For 12 crystals of space group R-3c that contain bismuth, the following table gives the density, formation energy, mean nearest-neighbour distance and lattice parameter c as calculated with PBEsol in VASP 6.6.1.

| crystal | density (g/cm³) | formation energy (eV/atom) | mean nearest-neighbour distance (Å) | c (Å) |
|---|---|---|---|---|
| Pd2PtBi3 | 12.9 | -0.2963 | 2.81 | 16.699 |
| Pd2RuBi3 | 12.1 | -0.0870 | 2.75 | 16.842 |
| Bi2O3 | 9.7 | -1.2657 | 2.27 | 13.820 |
| NiBiO3 | 9.7 | -1.0498 | 2.01 | 12.691 |
| GaBiO3 | 9.4 | -1.5686 | 2.05 | 13.152 |
| AlBiO3 | 8.8 | -2.1948 | 2.00 | 12.925 |
| TiBiO3 | 8.5 | -2.1477 | 2.09 | 12.663 |
| ScBiO3 | 7.7 | -2.3880 | 2.13 | 13.671 |
| LiBiO3 | 7.3 | -1.2808 | 1.95 | 14.225 |
| AlBiSe3 | 6.8 | -0.4126 | 2.59 | 16.066 |
| KBiO3 | 6.7 | -1.1839 | 2.23 | 14.340 |
| LiBiS3 | 4.8 | -0.1797 | 2.43 | 14.341 |

The lattice parameter c ranges from 12.663 Å for TiBiO3 up to 16.842 Å for Pd2RuBi3. As a rule of thumb, the lattice parameter c tends to be larger where the mean nearest-neighbour distance is larger. There are exceptions. Not all crystals follow this pattern. The mean nearest-neighbour distance is larger for TiBiO3 (2.09 Å) than for LiBiO3 (1.95 Å), whereas the lattice parameter c of TiBiO3 (12.663 Å) is smaller than that of LiBiO3 (14.225 Å).